### Sheets that contain copper: energy above the bulk and density of states near the Fermi level

The following table collects the calculated energy above the bulk and density of states near the Fermi level of 15 sheets that contain copper. The calculations were carried out in VASP at the PBE+D3(BJ) level.

| crystal | form | energy above the bulk (J/m²) | DOS within 0.2 eV of the Fermi level (states/eV per atom) |
|---|---|---|---|
| Mg3CuCl8 | single layer | 0.206 | 0.40 |
| MgCuBr3Cl | 2 layers | 0.231 | 0.39 |
| Ni3CuI8 | single layer | 0.306 | 0.46 |
| ZnCuAsBr | single layer | 0.311 | 0.25 |
| CuBr2 | 3 layers | 0.312 | 0.71 |
| CuSnO2 | 4 layers | 0.396 | 0.35 |
| ScCuAsCl | 3 layers | 0.423 | 0.94 |
| GaCuSb2Se5 | single layer | 0.431 | 0.20 |
| GaCuTeS | single layer | 0.443 | 0.43 |
| CuSn3O4 | 2 layers | 0.465 | 0.22 |
| Cu2Sb2Se5 | single layer | 0.467 | 0.59 |
| CuTe | single layer | 0.568 | 0.32 |
| AlCuAsI | single layer | 0.603 | 0.64 |
| Cu2TeSe | 3 layers | 0.620 | 0.42 |
| Al2CuS4 | 2 layers | 0.812 | 0.30 |

The highest energy above the bulk in the table belongs to Al2CuS4, with 0.812 J/m², and the lowest to Mg3CuCl8, with 0.206 J/m². No systematic dependence of the density of states near the Fermi level on the energy above the bulk can be discerned among the crystals listed.